# Band gap and formation energy of crystals of space group Cm that contain sulfur

The following table holds calculated band gap and formation energy for 15 crystals of space group Cm that contain sulfur. We run all calculations with LDA in Quantum ESPRESSO.

| crystal | band gap (eV) | formation energy (eV/atom) |
|---|---|---|
| Cr3Ag3Te3Se2S | 0.00 | -0.109 |
| WMoC2S2 | 0.00 | 0.306 |
| Cr3Ag3Te3SeS2 | 0.00 | -0.134 |
| MgCd2Hg2Te3S2 | 0.00 | -0.459 |
| Ti3Cr3S | 0.00 | -0.215 |
| Pt3Se4S2 | 0.00 | -0.456 |
| Mg2CdHg2Te3S2 | 0.31 | -0.558 |
| Sr2ZrHfS5O | 0.49 | -2.211 |
| Cd4Se3S | 0.52 | -0.560 |
| Mg3Hg2Te3S2 | 0.53 | -0.674 |
| ZnCd2SeS2 | 0.86 | -0.675 |
| Zn5CdSe3S3 | 1.00 | -0.716 |
| Zn4Se3S | 1.42 | -0.706 |
| Al4Cd2Se5S3 | 1.55 | -0.888 |
| Al4Cd2Se3S5 | 1.70 | -0.970 |

- On average, the band gap comes to 0.00 eV for the 3 crystals that contain chromium and to 0.70 eV for the rest.
- Most crystals that have a higher formation energy show a smaller band gap.
- The tendency does not hold for Zn4Se3S and Sr2ZrHfS5O. With -0.706 eV/atom against -2.211 eV/atom, Zn4Se3S has the higher formation energy, yet its band gap (1.42 eV) is larger than that of Sr2ZrHfS5O (0.49 eV).